This table gives calculated formation energy and mean nearest-neighbour distance for 9 crystals that contain cadmium. The method is SevenNet-l3i5, and the program is SevenNet.

```
crystal       structure  formation energy (eV/atom)  mean nearest-neighbour distance (Å)
HfCd2O4            Pbam                      -2.077                                2.148
MgCd3O4            Amm2                      -1.378                                2.112
Zn5CdO6            P3m1                      -1.343                                2.015
MgZn4Cd3O8         R-3m                      -1.314                                2.212
MgCdS2           P4/mmm                      -0.931                                2.696
ZnCd2HgS4          Amm2                      -0.541                                2.471
MgZn2Cd3Te6        P31m                      -0.527                                2.762
Cd4Te3Se          P-43m                      -0.503                                2.778
Cd2Hg3Te3Se2         Cm                      -0.318                                2.764
```

The highest formation energy belongs to Cd2Hg3Te3Se2 (-0.318 eV/atom), the lowest formation energy to HfCd2O4 (-2.077 eV/atom). In general, the mean nearest-neighbour distance is larger where the formation energy is higher, though not in every case.

Compare Zn5CdO6 with HfCd2O4: a higher formation energy for Zn5CdO6 (-1.343 eV/atom against -2.077 eV/atom) comes with a smaller mean nearest-neighbour distance (2.015 Å against 2.148 Å). The 4 crystals that contain oxygen have a mean formation energy of -1.528 eV/atom, the others one of -0.564 eV/atom.